Here you will find 6 sheets that contain molybdenum, each with its layer spacing, interlayer binding energy and band gap. None of these values are measured. They come from PBE+D3(BJ) calculations run in GPAW 26.7.0.

| crystal | form | layer spacing (Å) | binding energy of the two layers (J/m²) | band gap (eV) |
|---|---|---|---|---|
| MoTeS | parallel, Te over S | 7.0603 | 0.38 | 0.0 |
| MoS2 | turned 180°, S over a hollow | 6.0902 | 0.47 | 1.2 |
| MoTe2 | turned 180°, Te over a hollow | 6.9963 | 0.50 | 1.0 |
| MoSeS | parallel, Se over a hollow | 6.1599 | 0.54 | 0.9 |
| MoSe2 | parallel, Se over a hollow | 6.3549 | 0.54 | 1.1 |
| MoTeSe | turned 180°, Te over Mo | 6.6037 | 0.58 | 0.7 |

The largest layer spacing here is that of MoTeS, 7.0603 Å, and the smallest is that of MoS2, 6.0902 Å. Across the table, a larger band gap tends to go with a smaller layer spacing. MoTe2 and MoSeS are an example where the tendency fails: the band gap of MoTe2 is larger (1.0 eV against 0.9 eV), and still its layer spacing, 6.9963 Å, is larger than the 6.1599 Å found for MoSeS. Averaging the layer spacing over the 3 crystals that contain tellurium gives 6.8868 Å. The same average over the other crystals gives 6.2017 Å.